**Calculated volume per atom and density for crystals that contain germanium**

For 13 crystals that contain germanium, the table gives the volume per atom and density as calculated with PET-OMat-S+D3(BJ) in UPET. The formula gives the mean atomic mass directly, independent of the calculations.

```
crystal   structure  mean atomic mass (u)  volume per atom (Å³)  density (g/cm³)
GeS2       P4_2/nmc                 45.58                 21.56             3.51
GeO2         P6_322                 34.88                 17.64             3.28
ZrGeTe       P4/nmm                 97.15                 21.04             7.67
LiGeBS4         I-4                 31.23                 18.50             2.80
Hf3GeO8        Immm                 61.34                 11.81             8.63
GeSe2          C2/c                 76.86                 28.31             4.51
GeSiC2       P6_3mc                 31.18                 11.08             4.67
SiGe3O8        Immm                 31.16                  9.15             5.65
SiGeSnN4         Pm                 39.35                 12.75             5.12
GePbAs2         R3m                107.42                 30.15             5.92
Ge2SiN4        Imma                 32.77                  9.39             5.80
Hf2GeN4          Pm                 69.38                 14.82             7.77
ZnGeO3          R-3                 37.20                 10.12             6.10
```

On the whole, the crystals with the larger volume per atom also have the higher mean atomic mass. LiGeBS4 and Hf3GeO8 break the tendency. The volume per atom is larger for LiGeBS4 (18.50 Å³, against 11.81 Å³), while the mean atomic mass is lower for LiGeBS4 (31.23 u, against 61.34 u). Splitting the table, we find a mean volume per atom of 10.59 Å³ among the 4 crystals that contain silicon and 19.33 Å³ among the remaining ones.